### Films that contain silicon: mean nearest-neighbour distance and surface energy

We report the mean nearest-neighbour distance and surface energy of 6 films that contain silicon. The values were obtained from PET-OMat-S calculations in UPET.

\begin{tabular}{lrrrr}
\hline
crystal & crystal structure & film & mean nearest-neighbour distance (Å) & surface energy (J/m²) \\
\hline
SiGe2Pb(11-20) & P3m1 & 4.2 Å & 2.5254 & 0.55 \\
CeNi2SiGe(100) & I4mm & 8.2 Å & 2.4028 & 1.39 \\
HfNiSiGe(010) & P2\_1/m & 5.5 Å & 2.3606 & 1.49 \\
Ni2PtSi4(11-20) & R-3m & 5.5 Å & 2.3065 & 1.43 \\
Si5Ge4C(100) & Imm2 & 5.6 Å & 2.2139 & 0.96 \\
SiPbC2(11-20) & P3m1 & 6.8 Å & 1.9871 & 0.97 \\
\hline
\end{tabular}

We find no clear link between the mean nearest-neighbour distance and the surface energy in this set.